**Crystals that contain nitrogen: volume per atom and density of states near the Fermi level**

This table lists the volume per atom and density of states near the Fermi level of 10 crystals that contain nitrogen. The values were calculated with PBEsol in VASP.

```
crystal     structure  volume per atom (Å³)  DOS within 0.2 eV of the Fermi level (states/eV per atom)
Al4SbAs2N        Pmm2                  20.1                                                      0.073
TaNb4N5         P-6m2                  10.6                                                      0.100
Nb3MoN4          Pmm2                  10.4                                                      0.272
Hf2NbCN2         Imm2                  11.3                                                      0.302
SrCaN            P2/m                  26.0                                                      0.316
ZrHf2Ti2N5       Imm2                  10.7                                                      0.346
Hf3NbN2          Amm2                  14.6                                                      0.380
TiWN              R3m                  11.9                                                      0.556
NbV3C2N2         Pmm2                   9.3                                                      0.727
AlCoNO         Pmc2_1                  10.7                                                      0.745
```

- The volume per atom does not show a clear connection to the density of states near the Fermi level here.
- The highest density of states near the Fermi level in the table belongs to AlCoNO (0.745 states/eV per atom). The lowest density of states near the Fermi level belongs to Al4SbAs2N (0.073 states/eV per atom).
- In volume per atom, TaNb4N5 and AlCoNO are very close, at 10.6 Å³ and 10.7 Å³. In density of states near the Fermi level, they are far apart, at 0.100 states/eV per atom and 0.745 states/eV per atom.

We should keep one limit in mind. These calculations cannot tell whether each crystal can actually be made. Some are only known on paper.